### Calculated density and formation energy of crystals that contain ruthenium

In this round I calculated density and formation energy for 7 crystals that contain ruthenium using the unnamed code with r2SCAN+D3(BJ)-ATM, and I list the values here. Mean atomic masses follow from the formulas alone. They are not output of the calculations.

```
crystal,structure,density (g/cm³),formation energy (eV/atom),mean atomic mass (u)
TiV2RuO8,Imm2,5.2,-2.42,31.57
RuPSe,P2_1/c,7.2,-0.57,70.34
NbIrRu2O8,Imm2,7.9,-1.57,51.27
Ru3WO8,Immm,8.0,-1.48,51.25
Ru2B3,P6_3/mmc,8.4,-0.36,46.91
LaDyRu6B3C,P-6m2,10.1,-0.37,79.36
RuWN2,P3m1,13.0,0.05,78.23
```

Of the crystals in the table, RuWN2 has the highest density (13.0 g/cm³) and TiV2RuO8 the lowest density (5.2 g/cm³). I see a general tendency for a higher density to go with a higher formation energy. I note an exception in NbIrRu2O8 compared with RuPSe: its density is higher (7.9 g/cm³ versus 7.2 g/cm³), while its formation energy is lower (−1.57 eV/atom versus −0.57 eV/atom). I split the table: the mean density is 7.0 g/cm³ for the 3 crystals that contain oxygen and 9.7 g/cm³ for the remaining ones.